Calculated mean nearest-neighbour distance, density and density of states near the Fermi level of crystals of space group I4/mmm that contain copper

The calculations used PBE as implemented in SIESTA. They were carried out for 13 crystals of space group I4/mmm that contain copper. The table gives the resulting mean nearest-neighbour distance, density and density of states near the Fermi level. The mean atomic mass depends only on the formula. It is not an output of the calculations.

```
crystal	mean nearest-neighbour distance (Å)	density (g/cm³)	DOS within 0.2 eV of the Fermi level (states/eV per atom)	mean atomic mass (u)
Cu2PdH2	1.7939	8.63	0.229	47.11
Mg3Cu2O5	2.1156	4.78	0.282	28.00
Mg4CuO5	2.1263	4.09	0.314	24.08
La2CuO4	2.1460	7.01	0.181	57.91
CaCu2Si2	2.5387	4.49	0.305	44.67
Ca2CuI2Cl4	2.5859	3.07	0.220	59.92
LaCu2Si2	2.5865	6.20	0.282	64.43
Ba2CuI2Cl4	2.6806	3.81	0.458	81.53
TlCu2Se2	2.7011	7.28	0.533	97.88
Al3Cu	2.7765	3.94	0.344	36.12
Ta2CuRu	2.7774	14.05	0.746	131.63
TlCu2Te2	2.8447	7.73	0.362	117.33
Zr2Cu	2.8532	7.06	0.592	82.00
```

The highest density of states near the Fermi level in the table belongs to Ta2CuRu, with 0.746 states/eV per atom. The lowest belongs to La2CuO4, with 0.181 states/eV per atom. Crystals with a larger mean nearest-neighbour distance mostly have a higher density of states near the Fermi level as well. Ca2CuI2Cl4 and Mg4CuO5 go against this tendency. Ca2CuI2Cl4 has the larger mean nearest-neighbour distance, 2.5859 Å against 2.1263 Å. Yet its density of states near the Fermi level is lower, 0.220 states/eV per atom against 0.314 states/eV per atom. Measured volumes are usually slightly smaller than those from PBE. The calculated densities are correspondingly slightly low.